Using ABINIT at the AM05 level, we have calculated the band gap and effective electron mass of 6 crystals that contain oxygen. The results are collected in the table below. Prior to these calculations, all structures were relaxed using PBEsol.

| crystal | band gap (eV) | electron mass (mₑ) |
|---|---|---|
| YInH6O6 (P-6) | 3.04 | 0.38 |
| TiSiO4 (F-43m) | 4.15 | 3.65 |
| BaO (NiAs type) | 2.39 | 0.51 |
| Ba2ZrTiO6 (Fm-3m) | 2.34 | 0.58 |
| SrTiO3 (cubic perovskite) | 1.87 | 0.55 |
| TiO2 (I4_1/amd) | 2.09 | 0.56 |

The data provide no clear evidence of a correlation between the band gap and the effective electron mass. The largest band gap in the table belongs to TiSiO4 (4.15 eV), and the smallest to SrTiO3 (1.87 eV). It is well established that AM05 tends to underestimate band gaps relative to experiment.